Calculated lattice parameter c and volume per atom for crystals with the wurtzite structure

Below are lattice parameter c and volume per atom of 16 crystals with the wurtzite structure. None of the values is measured. They were computed in the chgnet package with CHGNet 0.3.0. The mean atomic mass is not a calculated result. It follows from the formula.

| crystal | mean atomic mass (u) | c (Å) | volume per atom (Å³) |
|---|---|---|---|
| AlN | 20.5 | 5.0094 | 10.6 |
| GeTe | 100.1 | 6.1462 | 33.5 |
| GaP | 50.3 | 6.3664 | 20.8 |
| ZnS | 48.7 | 6.3244 | 20.3 |
| CdS | 72.2 | 6.9182 | 26.2 |
| InAs | 94.9 | 7.2462 | 29.7 |
| HgS | 116.3 | 7.0227 | 27.0 |
| CdTe | 120.0 | 7.6928 | 36.6 |
| InSb | 118.3 | 7.8139 | 36.6 |
| MgSe | 51.6 | 7.0094 | 27.2 |
| SnC | 65.4 | 5.8944 | 16.5 |
| InP | 72.9 | 6.8991 | 26.4 |
| MnN | 34.5 | 5.1053 | 9.9 |
| ZnO | 40.7 | 5.2832 | 12.4 |
| LiBr | 43.4 | 6.5991 | 25.7 |
| CuH | 32.3 | 4.6750 | 8.1 |

Down one group: InP 26.4 Å³, InAs 29.7 Å³, InSb 36.6 Å³. The volume per atom rises at each step. The volume per atom and the mean atomic mass tend to rise together. Crystals with a larger volume per atom mostly have a higher mean atomic mass.

Compare LiBr with SnC. The volume per atom of LiBr is larger, at 25.7 Å³ against 16.5 Å³. The mean atomic mass of LiBr is lower, at 43.4 u against 65.4 u. This breaks the trend. Mean volume per atom: 30.9 Å³ for the 3 crystals that contain indium, 21.1 Å³ for all others.